For each of 11 crystals of space group P-3m1, the file records the elastic constant C13 and basal-plane product of resistivity and mean free path as calculated with PBEsol using VASP.

| crystal | C13 (GPa) | basal-plane product of resistivity and mean free path (×10⁻¹⁶ Ω m²) |
|---|---|---|
| Ti2TaC2N | 170.6 | 8.3 |
| Zr2HfCN2 | 159.9 | 8.7 |
| TiNbC2 | 129.1 | 10.3 |
| Ga3Pt2 | 128.3 | 14.4 |
| Ti3Ni2 | 114.2 | 10.3 |
| Ti3Cu2Mo | 101.5 | 10.1 |
| In3Rh2 | 87.0 | 9.2 |
| Al3Ni2 | 70.9 | 11.5 |
| Zr3C2 | 70.1 | 13.9 |
| Ga2PbH2 | 31.2 | 26.1 |
| Sc2C | 16.8 | 11.7 |

Across the set, elastic constant C13 ranges from 16.8 GPa for Sc2C to 170.6 GPa for Ti2TaC2N. As a rule, though not without exception, a larger basal-plane product of resistivity and mean free path is accompanied by a lower elastic constant C13 in this set. Ga3Pt2 and In3Rh2 go against this tendency. The basal-plane product of resistivity and mean free path of Ga3Pt2 is larger (14.4 ×10⁻¹⁶ Ω m² compared with 9.2 ×10⁻¹⁶ Ω m²), but its elastic constant C13, at 128.3 GPa, is higher than the 87.0 GPa of In3Rh2. The 4 crystals that contain titanium have a mean elastic constant C13 of 128.8 GPa. For the remaining entries the mean is 80.6 GPa.